We calculated the volume per atom, band gap and density of 7 crystals of four elements. The method was r2SCAN. The calculations ran in the unnamed code. Note the difference between the columns. The mean atomic mass follows from the formula, not from the calculations.

```
crystal            volume per atom (Å³)  band gap (eV)  density (g/cm³)  mean atomic mass (u)
NaLi3C2O6 (P-3m1)                  10.7            4.0            2.127                    14
InGaZnO4 (R3m)                     11.6            1.8            6.395                    45
HfNbAlN3 (P3m1)                    10.4            0.0            9.087                    57
Zn2Si2SbAs3 (C2)                   22.9            1.0            4.840                    67
ZrHfIn2N4 (Imma)                   12.3            0.0            9.377                    69
ZnBeTeSe (P222_1)                  22.6            2.0            5.152                    70
In6Sb3PN2 (Cm)                     26.5            0.0            5.821                    93
```

The largest volume per atom in the table belongs to In6Sb3PN2, at 26.5 Å³. The smallest belongs to HfNbAlN3, at 10.4 Å³. As a rule, a higher mean atomic mass goes with a larger volume per atom in this table. The tendency does not hold for HfNbAlN3 and NaLi3C2O6. The mean atomic mass of HfNbAlN3 is 57 u, that of NaLi3C2O6 is 14 u. The volume per atom of HfNbAlN3 is 10.4 Å³, that of NaLi3C2O6 is 10.7 Å³, so it is smaller for HfNbAlN3. A similar mean atomic mass does not mean a similar volume per atom. ZrHfIn2N4 and ZnBeTeSe show this. Their mean atomic masses are 69 u and 70 u, their volumes per atom 12.3 Å³ and 22.6 Å³.